# Results for crystals of space group Pmm2 that contain nitrogen: maximum zone-centre phonon frequency without LO shift and density

This table contains 11 crystals of space group Pmm2 that contain nitrogen. Their maximum zone-centre phonon frequency without LO shift and density were not taken from experiment but calculated with PET-OMAD-S in UPET 0.3.1. The column for the mean atomic mass is derived from the chemical formula of each crystal.

```
crystal	mean atomic mass (u)	max. phonon at Γ, no LO shift (cm⁻¹)	density (g/cm³)
Al2In2SbAs2N	71.15	460	5.24
Al2In4As3N3	65.00	511	5.64
W5MoN6	91.60	528	15.11
TaWMo2N4	76.59	556	12.55
Ta5WN6	97.72	580	15.39
VWN2	65.70	611	11.76
NbVN2	42.97	613	7.46
Al4SbP2N	38.21	615	3.38
Zr3Ti3C2N4	41.44	672	6.35
YScAl2N4	30.48	705	4.76
AlB3Sb2N2	41.37	1459	4.97
```

In general, a higher mean atomic mass goes with a lower maximum zone-centre phonon frequency without LO shift in this table, although the relation does not hold for every pair. Against this tendency, the maximum zone-centre phonon frequency without LO shift of Ta5WN6 (580 cm⁻¹) is higher than that of Al2In2SbAs2N (460 cm⁻¹), even though the mean atomic mass of Ta5WN6 (97.72 u) is higher than that of Al2In2SbAs2N (71.15 u). Although the mean atomic mass is almost equal for Zr3Ti3C2N4 and AlB3Sb2N2, at 41.44 u and 41.37 u, the maximum zone-centre phonon frequency without LO shift differs markedly: 672 cm⁻¹ for Zr3Ti3C2N4 against 1459 cm⁻¹ for AlB3Sb2N2.